Computed values of mean nearest-neighbour distance, electron affinity and band gap for films that contain selenium

Listed below are 14 films that contain selenium with their mean nearest-neighbour distance, electron affinity and band gap. The values were calculated in Quantum ESPRESSO at the PBEsol level.

| crystal | crystal structure | film | mean nearest-neighbour distance (Å) | electron affinity (eV) | band gap (eV) |
|---|---|---|---|---|---|
| Pb5Se4S(110) | I4/mmm | 9.1 Å | 2.948 | 3.8 | 0.675 |
| PbSe(110) | rock salt | 17.4 Å | 2.896 | 4.0 | 0.632 |
| BiSeCl(001) | Pnma | 15.0 Å | 2.810 | 4.3 | 1.629 |
| SnSe(110) | rock salt | 12.6 Å | 2.801 | 4.1 | 0.331 |
| Pb2SeS(11-20) | P3m1 | 5.0 Å | 2.731 | 2.8 | 1.716 |
| Cd5Te4Se(100) | I-4m2 | 6.8 Å | 2.726 | 4.0 | 1.291 |
| Hg3Te2Se(11-20) | P3m1 | 9.1 Å | 2.687 | 4.4 | 0.571 |
| Cd3TeSe2(10-10) | P6_3mc | 11.4 Å | 2.636 | 4.4 | 0.862 |
| CdSe(110) | zinc blende | 10.8 Å | 2.599 | 4.5 | 1.185 |
| HgSe(110) | – | 9 Å, Se at the surface | 2.589 | 4.8 | 0.516 |
| MgSe(110) | zinc blende | 12.6 Å | 2.532 | 3.6 | 2.695 |
| CdHgSeS(11-20) | R3m | 4.2 Å | 2.487 | 4.1 | 1.493 |
| OsSe2(001) | – | 9 Å, Se at the surface | 2.392 | 4.6 | 0.243 |
| ZnBe3Se2S2(11-20) | R3m | 3.6 Å | 2.085 | 2.8 | 3.622 |

Crystals with a larger band gap mostly had a smaller electron affinity. One counterexample was BiSeCl(001), whose band gap of 1.629 eV was larger than that of Pb5Se4S(110), at 0.675 eV. Its electron affinity, 4.3 eV, was nevertheless larger than the 3.8 eV found for Pb5Se4S(110). No crystal in the table had a band gap above that of ZnBe3Se2S2(11-20), which was 3.622 eV, or below that of OsSe2(001), which was 0.243 eV. Of the crystals in the table, 4 contain sulfur. Their band gap averaged 1.877 eV, whereas the others averaged 0.995 eV.